The table lists the electron affinity, mean nearest-neighbour distance and surface energy of 15 films that contain oxygen, calculated with PBEsol in VASP 6.6.1.

| crystal | crystal structure | film | electron affinity (eV) | mean nearest-neighbour distance (Å) | surface energy (J/m²) |
|---|---|---|---|---|---|
| NaLiAl2O4(010) | C2/m | 4.3 Å | 2.552 | 1.9002 | 1.962 |
| TiMoN2O2(001) | C2/m | 18.9 Å | 5.107 | 1.8426 | 0.771 |
| TaVCdO6(010) | Cm | 3.7 Å | 4.861 | 1.8244 | 0.688 |
| SrHf2PbO6(100) | I-42m | 11.4 Å | 2.780 | 2.1146 | 1.277 |
| MgSiO3(001) | C2/m | 16.5 Å | 3.309 | 1.6995 | 1.575 |
| V2Zn2O7(110) | C2/m | 15.1 Å | 5.304 | 1.7688 | 0.457 |
| CaSc2ZrO6(010) | P2_1/c | 7.7 Å | 2.499 | 2.0192 | 0.881 |
| ZnSi2SnO6(001) | C2/c | 5.1 Å | 2.842 | 1.6954 | 0.623 |
| Sr2HfSnO6(100) | I4/m | 11.4 Å | 3.385 | 2.1138 | 1.287 |
| MgZnO2(100) | Pmmn | 7.5 Å | 4.162 | 2.0463 | 1.969 |
| SiGeO4(001) | P-42_1m | 5.6 Å | 5.120 | 1.6932 | 1.212 |
| Ag2CO3(001) | P2_1/m | 9.8 Å | 5.003 | 1.5640 | 0.342 |
| CO2(0001) | P3_121 | 6.1 Å | 4.199 | 1.3190 | -0.716 |
| HfO2(100) | rutile | 7.2 Å | 3.787 | 1.9957 | 1.451 |
| Mg3ZnO4(010) | C2/m | 7.5 Å | 3.288 | 2.0287 | 2.134 |

For the majority of entries, a higher surface energy is accompanied by a larger mean nearest-neighbour distance. MgSiO3(001) and CaSc2ZrO6(010) depart from this tendency. MgSiO3(001) has the higher surface energy (1.575 J/m² against 0.881 J/m²), yet its mean nearest-neighbour distance (1.6995 Å) is smaller than that of CaSc2ZrO6(010) (2.0192 Å).